# Calculated values of volume per atom, maximum zone-centre phonon frequency without LO shift, formation energy and density: crystals of three elements

Calculated volume per atom, maximum zone-centre phonon frequency without LO shift, formation energy and density are given below for 12 crystals of three elements. All values were obtained with SevenNet-0 using SevenNet 0.13.0.

\begin{tabular}{lrrrrr}
\hline
crystal & structure & volume per atom (Å³) & max. phonon at Γ, no LO shift (cm⁻¹) & formation energy (eV/atom) & density (g/cm³) \\
\hline
NbSiC & P4/nmm & 12.255 & 698.7 & -0.238 & 6.0 \\
AlInO3 & R3 & 11.198 & 647.8 & -2.189 & 5.6 \\
TaNbO4 & Cmmm & 12.139 & 601.3 & -2.558 & 7.7 \\
TaW3C2 & P6\_3/mmc & 12.837 & 595.9 & 0.007 & 16.3 \\
Zr2CO & P6\_3/mmc & 12.822 & 530.5 & -1.708 & 6.8 \\
NaAgO & P4/mmm & 16.259 & 527.3 & -0.762 & 5.0 \\
BaZrO3 & cubic perovskite & 15.404 & 472.1 & -3.269 & 6.0 \\
ZrSi4Ge5 & Imm2 & 23.064 & 403.7 & 0.111 & 4.1 \\
Al2NiRu & P4/mmm & 12.952 & 393.8 & -0.734 & 6.9 \\
Zr10Al3P3 & P-62m & 19.759 & 305.5 & -0.745 & 5.7 \\
Co2Ni3Pt3 & P4mm & 12.814 & 251.6 & 0.053 & 14.2 \\
AgAu5Sn6 & P-3m1 & 23.928 & 105.0 & -0.167 & 10.4 \\
\hline
\end{tabular}

- The highest maximum zone-centre phonon frequency without LO shift here belongs to NbSiC (698.7 cm⁻¹), and the lowest to AgAu5Sn6 (105.0 cm⁻¹).
- Where the volume per atom is larger, the maximum zone-centre phonon frequency without LO shift is usually lower, although the relation is not strict.
- The tendency does not hold for NaAgO and Co2Ni3Pt3. Although NaAgO has a larger volume per atom (16.259 Å³, against 12.814 Å³ for Co2Ni3Pt3), its maximum zone-centre phonon frequency without LO shift of 527.3 cm⁻¹ is higher than the 251.6 cm⁻¹ of Co2Ni3Pt3.